## Calculated shear modulus, refractive index and effective electron mass for crystals that contain sulfur

The table lists 8 crystals that contain sulfur. For each, it gives the shear modulus, refractive index and effective electron mass. All values were calculated with PBE in the unnamed plane-wave code.

| crystal | shear modulus (GPa) | long-wavelength refractive index | electron mass (mₑ) |
|---|---|---|---|
| NbCu3SeS3 (R3m) | 24.68 | 2.57 | 1.2 |
| NbCu3Se3S (R3m) | 23.21 | 2.67 | 1.1 |
| Na2LiBi3S6 (C2/m) | 23.01 | 2.95 | 0.3 |
| NaLi2Bi3S6 (C2/m) | 22.33 | 3.01 | 0.3 |
| Mg6Te2SeS3 (P31m) | 15.74 | 2.18 | 0.2 |
| Li3SI (R3) | 15.73 | 2.04 | 0.4 |
| K4GeCS6 (P-62m) | 6.92 | 1.84 | 1.1 |
| K3SI (R3) | 5.08 | 1.69 | 0.4 |

Compare the refractive index with the shear modulus. Crystals with a higher refractive index mostly have a higher shear modulus too. This is a tendency, not a rule. An exception is NaLi2Bi3S6 compared with NbCu3SeS3. Its refractive index is higher: 3.01 versus 2.57. Its shear modulus is lower: 22.33 GPa versus 24.68 GPa. The top value of the shear modulus belongs to NbCu3SeS3: 24.68 GPa. The bottom value belongs to K3SI: 5.08 GPa.